# Calculated lattice parameter a, formation energy and density for crystals of space group R-3m that contain tellurium

We calculated lattice parameter a, formation energy and density for 9 crystals of space group R-3m that contain tellurium with PBE, using Quantum ESPRESSO 7.5. The table gives the results. The mean atomic mass is derived from the formula rather than computed.

```
crystal     a (Å)  formation energy (eV/atom)  mean atomic mass (u)  density (g/cm³)
Pb2TeS      4.438                      −0.464                   144              7.7
GeBi2Te2S2  4.126                      −0.013                   116              6.9
Ba2TeO      4.396                      −1.938                   105              5.5
AlAgTe2     4.089                      −0.212                    98              6.5
In2TeS      4.245                      −0.323                    97              6.0
In2PTe      4.133                      −0.165                    97              6.3
AlCuTe2     4.014                      −0.134                    86              6.3
Ga2TeS      3.965                      −0.250                    75              5.6
LiAlTe2     4.041                      −0.601                    72              4.9
```

- Of the crystals listed, Pb2TeS has the largest lattice parameter a (4.438 Å) and Ga2TeS the smallest lattice parameter a (3.965 Å).
- Crystals with a higher mean atomic mass mostly have a larger lattice parameter a.
- One exception is GeBi2Te2S2 compared with In2TeS: its mean atomic mass is higher (116 u against 97 u), but its lattice parameter a is smaller (4.126 Å against 4.245 Å).
- The 3 crystals that contain aluminium have a mean lattice parameter a of 4.048 Å, the others one of 4.217 Å.